### Data on densities of states near the Fermi level for crystals that contain silver

Calculations with rSCAN in VASP 6.6.1 supplied the densities of states near the Fermi level shown here for 14 crystals that contain silver. Relaxation of the structures had been done with PBE ahead of these runs. Values of mean atomic mass follow from the formula alone.

| crystal | structure | DOS within 0.2 eV of the Fermi level (states/eV per atom) | mean atomic mass (u) |
|---|---|---|---|
| AgW4 | I4/m | 0.741 | 168.6 |
| LiNd2AgBi4 | P-4m2 | 0.932 | 154.9 |
| Ag3Au | Cmmm | 0.258 | 130.1 |
| AgBiSe2 | P4/mmm | 0.242 | 118.7 |
| InAg | P4/mmm | 0.331 | 111.3 |
| Ag5PdSn2 | Pmm2 | 0.284 | 110.4 |
| AlAgTe2 | R3m | 0.118 | 97.5 |
| Li2ZnAg4Pb | R-3m | 0.264 | 89.7 |
| Y2AgGe2 | P4/mbm | 0.466 | 86.2 |
| CoAg | R-3m | 0.542 | 83.4 |
| Li2Zn2AgAu | P-6m2 | 0.311 | 74.9 |
| Co2NiAg | P4/mmm | 0.999 | 71.1 |
| Mn2NiAg | P4/mmm | 0.407 | 69.1 |
| AgB3P3 | Pm | 0.170 | 33.3 |

In this set, knowing the density of states near the Fermi level of a crystal says little about its mean atomic mass.